Below are 10 crystals of 5 elements. Their band gaps come from calculations with HSE06, run in VASP. Before these calculations, each structure had been relaxed with PBE. The mean atomic mass follows from the formula alone. No calculation of the crystal is needed for it.

| crystal | structure | band gap (eV) | mean atomic mass (u) |
|---|---|---|---|
| ScBiSb2Te4Se2 | Pm | 1.189 | 117 |
| Zn3Cd3Te2Se2S2 | Pm | 1.429 | 84 |
| ZnCd3TeSeS2 | Pm | 0.963 | 84 |
| Al2GaIn3As3P3 | P31m | 1.126 | 65 |
| Al3Ga2SbAs2P2 | Cm | 1.626 | 55 |
| LiLaHfTiO6 | F-43m | 3.859 | 47 |
| Y4Sc2GaInN8 | Pm | 1.754 | 46 |
| Y3AlGa3InN8 | Pm | 2.205 | 46 |
| ZrHfTiGeO8 | P2 | 4.655 | 43 |
| ScAl2GaB2N6 | Cm | 4.120 | 23 |

Sorting the rows by mean atomic mass reveals a pattern. Crystals whose mean atomic mass is higher tend to have a band gap that is smaller, though not in every case. The tendency does not hold everywhere. Take ScBiSb2Te4Se2 and ZnCd3TeSeS2. The mean atomic mass of ScBiSb2Te4Se2 is 117 u and that of ZnCd3TeSeS2 is 84 u, so ScBiSb2Te4Se2 has the higher mean atomic mass. Even so, the band gap of ScBiSb2Te4Se2 is larger than that of ZnCd3TeSeS2, 1.189 eV compared with 0.963 eV. Of all the crystals here, ZrHfTiGeO8 has the largest band gap, with 4.655 eV. The smallest band gap is found for ZnCd3TeSeS2, with 0.963 eV. Averaged over the 3 crystals that contain selenium, the band gap is 1.194 eV. Averaged over all other crystals, it is 2.764 eV.